Band gap, electron affinity and mean nearest-neighbour distance across a set of films that contain aluminium

Here we look at 10 films that contain aluminium. For each one, the band gap, electron affinity and mean nearest-neighbour distance were computed with PBEsol, using VASP 6.6.1, and the results are collected in the table.

| crystal | crystal structure | film | band gap (eV) | electron affinity (eV) | mean nearest-neighbour distance (Å) |
|---|---|---|---|---|---|
| YAl2N3(110) | Cmc2_1 | 15.0 Å | 2.169 | 1.6 | 1.928 |
| Sc2AlN3(100) | Cmc2_1 | 10.6 Å | 0.914 | 1.8 | 1.965 |
| AlN(10-10) | wurtzite | 13.5 Å | 2.699 | 3.0 | 1.851 |
| Al2PN(010) | Cm | 10.4 Å | 2.370 | 3.3 | 1.979 |
| Al2Se3(010) | Cc | 6.7 Å | 1.907 | 3.9 | 2.394 |
| AlIn2Sb3(010) | Imm2 | 20.3 Å | 0.639 | 4.0 | 2.723 |
| AlGaIn3P5(11-20) | R3m | 8.1 Å | 1.291 | 4.1 | 2.411 |
| Al3As2P(010) | Cc | 11.9 Å | 0.936 | 4.5 | 2.384 |
| Al3In2P5(100) | Imm2 | 6.0 Å | 0.477 | 5.0 | 2.385 |
| Al2GaP3(010) | Imm2 | 5.8 Å | 0.462 | 5.1 | 2.343 |

A crystal with a larger band gap will, more often than not, have a smaller electron affinity. The trend breaks for Al2Se3(010) and Sc2AlN3(100): Al2Se3(010) has a larger band gap (1.907 eV, against 0.914 eV for Sc2AlN3(100)), but the electron affinity of Al2Se3(010) is larger, at 3.9 eV against 1.8 eV. The largest electron affinity belongs to Al2GaP3(010) (5.1 eV), the smallest to YAl2N3(110) (1.6 eV). If we take only the crystals that contain nitrogen, there are 4 of them, and their mean electron affinity is 2.4 eV. The remaining ones come to 4.4 eV.